**Results for crystals of space group I4/mmm: mean nearest-neighbour distance and density**

Listed below are 9 crystals of space group I4/mmm together with their mean nearest-neighbour distance and density. These values were obtained from PET-OMat-S calculations in UPET. The mean atomic mass listed in the table is obtained from the formula and not from the calculations.

```
crystal    mean atomic mass (u)  mean nearest-neighbour distance (Å)  density (g/cm³)
Ba2PbO4                    78.0                               2.3018             7.01
DyMn2Si2                   65.7                               2.4930             7.00
Hf4Co4Ge7                  97.2                               2.5318            10.70
NbAl5Pt2                   77.2                               2.6212             8.25
CeAl2Ga2                   66.7                               2.7013             5.58
Ti2W                       93.2                               2.7169             9.23
CeAl4                      49.6                               2.7174             4.02
VRh2Sn                     93.9                               2.7576            10.10
Ti2In                      70.2                               2.8805             6.16
```

The mean nearest-neighbour distance and the density of these crystals do not appear to be related in any clear way. For CeAl2Ga2 and Ti2W, the mean nearest-neighbour distance differs only slightly (2.7013 Å against 2.7169 Å), whereas the density differs markedly (5.58 g/cm³ against 9.23 g/cm³).